Below are 8 single layers with their band gap, ionisation energy and electron affinity. We computed them with PBE+D2, using Quantum ESPRESSO 7.5. Before the calculations, the structures were relaxed with PBE+D3(BJ).

| crystal | band gap (eV) | ionisation energy (eV) | electron affinity (eV) |
|---|---|---|---|
| Nb2O5 | 2.97 | 9.28 | 6.316 |
| As2S3 | 2.15 | 5.61 | 3.459 |
| ZrBrN | 1.85 | 6.41 | 4.558 |
| SnS2 | 1.57 | 6.76 | 5.185 |
| MoSe2 | 1.56 | 5.30 | 3.740 |
| GaGeTe | 0.94 | 5.01 | 4.065 |
| Sb2Se3 | 0.81 | 5.17 | 4.352 |
| Sc2Te3 | 0.39 | 5.15 | 4.763 |

Crystals with a higher ionisation energy mostly have a larger band gap as well. SnS2 and As2S3 break the trend. With 6.76 eV, the ionisation energy of SnS2 is higher than the 5.61 eV of As2S3. The band gap of SnS2 is smaller, though: 1.57 eV against 2.15 eV. Nb2O5 has the highest ionisation energy, at 9.28 eV. GaGeTe has the lowest ionisation energy, at 5.01 eV.